Films that contain indium: calculated mean nearest-neighbour distance and band gap

The table lists the mean nearest-neighbour distance and band gap of 16 films that contain indium, calculated with PBEsol in GPAW.

```
crystal             crystal structure                     film  mean nearest-neighbour distance (Å)  band gap (eV)
In4Au3Sn2(111)                      –  11 Å, Sn at the surface                                 2.83            0.0
InTe(110)                   rock salt                    4.4 Å                                 2.93            0.0
KIn3(110)                       Fm-3m                   10.7 Å                                 3.15            0.0
KGa2In2(100)                   I4/mmm                    4.6 Å                                 2.81            0.0
InFe(001)                           –   7 Å, Fe at the surface                                 2.61            0.0
GaIn2Te2Se(11-20)                P3m1                    6.3 Å                                 2.77            0.0
AlGaInAs3(010)                   Imm2                    6.2 Å                                 2.50            0.2
Al5InP6(010)                       Cm                    5.9 Å                                 2.36            0.5
YScInN3(110)                     I4mm                    4.7 Å                                 2.21            0.6
InSb(110)                 zinc blende                    9.2 Å                                 2.80            0.7
AlInSbAs(11-20)                   R3m                    8.6 Å                                 2.57            0.9
In3As2P(11-20)                   P3m1                    8.5 Å                                 2.57            1.0
InAlN2(010)                    Pna2_1                   10.0 Å                                 1.92            1.3
Ga3In2SbAs4(010)                   Cm                    4.2 Å                                 2.48            1.4
Al2Ga2InAs5(11-20)                R3m                    4.1 Å                                 2.43            1.7
Al2In3As2P3(010)                   Cm                    4.1 Å                                 2.39            1.8
```

The mean nearest-neighbour distance of KIn3(110), 3.15 Å, is the largest mean nearest-neighbour distance in the set. At the other end lies InAlN2(010), with 1.92 Å. In most cases, the band gap is smaller where the mean nearest-neighbour distance is larger. The tendency does not hold for In3As2P(11-20) relative to Al5InP6(010): with 2.57 Å against 2.36 Å, In3As2P(11-20) has the larger mean nearest-neighbour distance, but its band gap of 1.0 eV is larger than that of Al5InP6(010), 0.5 eV.